Point defects in crystals that contain calcium, calculated density of states near the Fermi level, maximum shift of a host atom and outward shift of the neighbours

Calculations with PBE in VASP 6.6.1 gave density of states near the Fermi level, maximum shift of a host atom and outward shift of the neighbours for 16 point defects in crystals that contain calcium, as tabulated below.

```
crystal	crystal structure	defect	DOS within 0.4 eV of the Fermi level (states/eV per atom)	max. shift of a host atom (Å)	mean outward shift of neighbours (Å)
CaGa2GeTe	P6_3mc	Ge-on-Ga antisite (next to 1 Ga and 3 Te), cell of 30 atoms	0.15	0.04	0.0
CaAl2GeC	P3m1	Ca vacancy, cell of 29 atoms	0.17	0.22	-0.1
CaPt3O4	Pm-3n	Ca vacancy, cell of 31 atoms	0.23	0.11	0.1
Ba2Ca2Cu3HgO8	P4/mmm	Cu-on-Ca antisite, cell of 32 atoms	0.27	0.23	0.0
CaAg2P2	I4/mmm	Ag vacancy, cell of 24 atoms	0.28	0.14	-0.1
BaCaNb2O6	Amm2	O vacancy (6-fold site), cell of 29 atoms	0.29	0.13	0.0
Ca3LaSi8	P-4m2	Si vacancy (site 1 of 4), cell of 23 atoms	0.32	0.16	-0.1
CaCu2O3	Pmmn	O vacancy (4-fold site), cell of 23 atoms	0.33	0.30	-0.1
CaN2	I4/mmm	N vacancy, cell of 23 atoms	0.48	0.36	-0.4
CaIrO3	Cmcm	O vacancy (4-fold site), cell of 29 atoms	0.52	0.14	-0.1
CaNi2Si2	I4/mmm	Ni vacancy, cell of 24 atoms	0.59	0.14	-0.1
CaPt2	cubic Laves	Pt vacancy, cell of 23 atoms	0.59	0.04	0.0
CaRuN2	R3m	N vacancy (4-fold site), cell of 27 atoms	0.59	0.20	0.2
CaCo2As2	I4/mmm	Ca vacancy, cell of 24 atoms	0.67	0.05	0.0
CaCo2P2	I4/mmm	P vacancy, cell of 24 atoms	0.68	0.13	0.1
CaZrPt6	P4/mmm	Ca vacancy, cell of 31 atoms	0.73	0.14	-0.1
```

In this table, density of states near the Fermi level and maximum shift of a host atom show no clear relation. The Ca vacancy in CaZrPt6 has the highest density of states near the Fermi level, 0.73 states/eV per atom, and the Ge-on-Ga antisite in CaGa2GeTe the lowest, 0.15 states/eV per atom.